## Table of volume per atom, net spin moment per atom and density: crystals that contain tantalum

This table holds the volume per atom, net spin moment per atom and density of 13 crystals that contain tantalum. All values were computed in the unnamed plane-wave code at the PBEsol level.

```
crystal            volume per atom (Å³)  net moment per atom (μB)  density (g/cm³)
Ta2CrC3 (Immm)                   10.308                      0.34            12.08
TaAl2Co3 (Cm)                    12.482                      0.08             9.13
Ta3AlCo8 (R3m)                   12.003                      0.17            12.00
TaNbVO6 (C2/m)                   11.181                      0.27             6.94
TaCrO4 (I4_1md)                  10.729                      0.50             7.66
Ta5NbFe7 (R3m)                   13.519                      0.61            13.12
TiTaO4 (I4_1md)                  11.112                      0.13             7.29
TaCo3Cu2 (Cm)                    11.792                      0.38            11.38
Ta4CoRu (P4/mmm)                 17.896                      0.08            13.67
TaRu2Ge (P4/mmm)                 14.531                      0.00            13.02
Zr2HfTaFe8 (P3m1)                13.360                      0.85            10.24
TaCrMoC3 (P3m1)                   9.853                      0.24            10.25
HfTi2TaO8 (Cmm2)                 11.272                      0.08             7.16
```

No crystal here has a net spin moment per atom above that of Zr2HfTaFe8, which is 0.85 μB, and none has one below that of TaRu2Ge, which is 0.00 μB. In this table the volume per atom and the net spin moment per atom show no clear relation.